Films with (110) faces compared by ionisation energy and mean nearest-neighbour distance

Each row of the table belongs to one of 13 films with (110) faces and shows its ionisation energy and mean nearest-neighbour distance, as GPAW 26.7.0 calculates them with PBEsol.

```
crystal          crystal structure    film  ionisation energy (eV)  mean nearest-neighbour distance (Å)
SiO2(110)                   rutile   5.9 Å                    8.14                               1.7094
BN(110)                zinc blende   7.7 Å                    6.63                               1.5097
MgSe(110)              zinc blende  10.5 Å                    6.21                               2.5286
NaCl(110)                rock salt   9.9 Å                    6.20                               2.7345
ZnO(110)               zinc blende   8.1 Å                    5.99                               1.9163
CuBS2(110)                   I-42d   3.5 Å                    5.88                               1.9172
CdTe(110)              zinc blende  13.9 Å                    5.24                               2.7681
InN(110)               zinc blende   5.3 Å                    5.23                               2.0847
CuBr(110)              zinc blende  15.8 Å                    5.10                               2.3876
GaInTl2Se4(110)               P2/m  10.2 Å                    4.86                               2.7181
CuI(110)               zinc blende  14.7 Å                    4.67                               2.5525
SrTe(110)                rock salt   9.4 Å                    4.26                               3.2081
Rb2Se3(110)                 Cmc2_1  18.7 Å                    3.95                               2.7904
```

Of all entries, SrTe(110) has the largest mean nearest-neighbour distance, at 3.2081 Å, and BN(110) the smallest mean nearest-neighbour distance, at 1.5097 Å. As a rule, the ionisation energy is lower where the mean nearest-neighbour distance is larger. NaCl(110) runs against this tendency: its mean nearest-neighbour distance is larger than that of InN(110) (2.7345 Å against 2.0847 Å), yet its ionisation energy is higher (6.20 eV against 5.23 eV).